### Computed band gap and mean nearest-neighbour distance for crystals of space group Cm

For 12 crystals of space group Cm, we calculated the band gap and mean nearest-neighbour distance with rev-vdW-DF2 in VASP, and the results are collected in the table below. Only the mean atomic mass is derived from the formula, not from the calculations.

```
crystal        mean atomic mass (u)  band gap (eV)  mean nearest-neighbour distance (Å)
TaWMo2S8                         68            0.0                                 2.42
In4Se2SI                         97            0.0                                 2.82
Re2Se3S                         107            0.0                                 2.45
Pt2AsPSe6                        97            0.0                                 2.43
AlGa2Sb3As4P2                    74            0.0                                 2.50
GeSb2Te4                        118            0.2                                 2.99
Ga2AsN                           57            0.3                                 2.10
W2SnSe2S4                        86            0.3                                 2.47
Bi5SbTe2S7                      110            0.3                                 2.80
ScSb3Te2Se4                      98            0.5                                 2.83
ZnPbSe2                         108            0.6                                 2.54
AlB4N5                           14            1.9                                 1.47
```

Among the crystals listed, the largest mean nearest-neighbour distance is found for GeSb2Te4, at 2.99 Å, while AlB4N5 has the smallest, at 1.47 Å. Crystals with a larger mean nearest-neighbour distance tend to have a higher mean atomic mass as well. One departure from this trend involves In4Se2SI and Re2Se3S: although the mean nearest-neighbour distance of In4Se2SI is larger (2.82 Å versus 2.45 Å), its mean atomic mass, 97 u, is lower than that of Re2Se3S, 107 u. Not all of these crystals are necessarily accessible, since calculations of this kind do not address whether they can be made, and some exist only on paper.